Below are 12 crystals of space group P-3m1 with their effective electron mass and volume per atom, as calculated using VASP 6.6.1 with PBE.

```
crystal,electron mass (mₑ),volume per atom (Å³)
BaSrMg4Bi4,0.034,33.834
Na2PtC2,0.141,18.800
Ag3Br2Cl,0.216,23.910
Si3Ge,0.296,21.130
As2O3,0.302,11.904
MgNb2Pb3O9,0.309,13.459
Cs4InTl3I8,0.405,52.325
Y2GaH9,0.865,15.823
HfAl2PbO6,1.060,12.421
LuScO3,1.196,11.984
NaLiV2O4,1.314,9.005
Zr2TiO6,1.857,10.607
```

Volume per atom and effective electron mass tend to move in opposite directions here, with some exceptions. One exception: Cs4InTl3I8 has the larger volume per atom (52.325 Å³ against 18.800 Å³ for Na2PtC2), yet its effective electron mass (0.405 mₑ) is larger than that of Na2PtC2 (0.141 mₑ). Another departure from the trend involves Y2GaH9 and As2O3. Although the volume per atom of Y2GaH9 is larger (15.823 Å³ versus 11.904 Å³), its effective electron mass of 0.865 mₑ is larger than the value of 0.302 mₑ for As2O3.